### Poisson's ratio, bulk modulus, Young's modulus and density of crystals of space group Imm2 that contain phosphorus

This covers 13 crystals of space group Imm2 that contain phosphorus. For each one the table gives Poisson's ratio, bulk modulus, Young's modulus and density, calculated with PET-MAD-S 1.6 in UPET 0.3.1.

| crystal | Poisson's ratio | bulk modulus (GPa) | Young's modulus (GPa) | density (g/cm³) |
|---|---|---|---|---|
| Al2In6Sb2As5P | 0.2979 | 55 | 66.70 | 5.1 |
| Ga5Sb3P2 | 0.2383 | 58 | 91.39 | 5.1 |
| In3As2P | 0.3085 | 59 | 67.30 | 5.3 |
| Al2Ga3Sb3P2 | 0.2495 | 59 | 88.81 | 4.5 |
| Al3SbAsP | 0.2594 | 64 | 92.69 | 3.5 |
| Al3In2As3P2 | 0.2733 | 67 | 90.58 | 4.1 |
| Ga2InAsP2 | 0.2573 | 69 | 100.19 | 4.7 |
| Ga2In3P5 | 0.2690 | 69 | 95.51 | 4.5 |
| Al2In3P5 | 0.2778 | 70 | 92.84 | 3.9 |
| Al2GaP3 | 0.2488 | 80 | 120.11 | 2.9 |
| Al4GaP4N | 0.2424 | 91 | 139.95 | 2.9 |
| Ga2BP3 | 0.2099 | 100 | 173.57 | 4.0 |
| GaB2P3 | 0.1913 | 131 | 242.33 | 3.6 |

GaB2P3 has the lowest Poisson's ratio here, 0.1913. At the other end is In3As2P, with 0.3085. There is a rough inverse trend. A higher Young's modulus mostly comes with a lower Poisson's ratio.

Ga2InAsP2 and Ga5Sb3P2 go against this. Ga2InAsP2 has the higher Young's modulus of the two (100.19 GPa against 91.39 GPa), but its Poisson's ratio is higher: 0.2573 against 0.2383. Al2In3P5 and Al2Ga3Sb3P2 are another exception. Al2In3P5 has the higher Young's modulus, 92.84 GPa against 88.81 GPa. Still, its Poisson's ratio is higher, 0.2778 against 0.2495. The mean Poisson's ratio is 0.2806 for the 6 crystals that contain indium. For all others it is 0.2342.